Below you will find 18 crystals that contain niobium. Their maximum atomic spin moments were calculated with HSE06, and VASP 6.6.1 was the program used. These calculations start from structures that had already been relaxed with r2SCAN. Only the mean atomic mass is not calculated here. It is simply derived from the formula of each crystal.

| crystal | structure | mean atomic mass (u) | max. spin moment of an atom (μB) |
|---|---|---|---|
| NbVO4 | Cmmm | 34.6 | 1.812 |
| Sr2NbFeO6 | P4/mmm | 42.0 | 4.248 |
| Hf2NbVO8 | Cmm2 | 52.4 | 1.848 |
| Nb3VO8 | Cmmm | 38.1 | 2.358 |
| TaNb2VO8 | Cmm2 | 45.5 | 2.466 |
| NbV2SnO8 | Immm | 36.8 | 1.497 |
| Sr2NbRuO6 | P4/mmm | 46.5 | 0.854 |
| Ta2NbCr3N6 | P31m | 57.9 | 2.519 |
| Hf2NbMoO8 | C222 | 56.2 | 2.547 |
| LaTiTaNbO8 | P2 | 49.1 | 0.896 |
| Hf2TiNbO8 | Cmm2 | 52.1 | 0.805 |
| TiNbO4 | I-4m2 | 34.1 | 0.610 |
| Ba2NbFeO6 | Fm-3m | 51.9 | 4.226 |
| Ti2NbMoO8 | C222 | 34.4 | 2.427 |
| Sr2NbRuO6 | I4/m | 46.5 | 0.828 |
| NbAlCo2 | Heusler | 59.4 | 1.396 |
| Ba2NbRuO6 | P4/mmm | 56.5 | 0.835 |
| ScNb2VO8 | C222 | 34.1 | 1.808 |

- A quick scan shows that the maximum atomic spin moment ranges from 0.610 μB for TiNbO4 up to 4.248 μB for Sr2NbFeO6.
- It is worth checking whether maximum atomic spin moment and mean atomic mass are related. For these crystals, no clear link can be seen.
- The 3 crystals that contain ruthenium have a mean maximum atomic spin moment of 0.839 μB. For the others, the mean is 2.098 μB.
- Look at TaNb2VO8 next to Ti2NbMoO8. Both have about the same maximum atomic spin moment (2.466 μB against 2.427 μB), but the mean atomic mass is 45.5 u for TaNb2VO8 and 34.4 u for Ti2NbMoO8.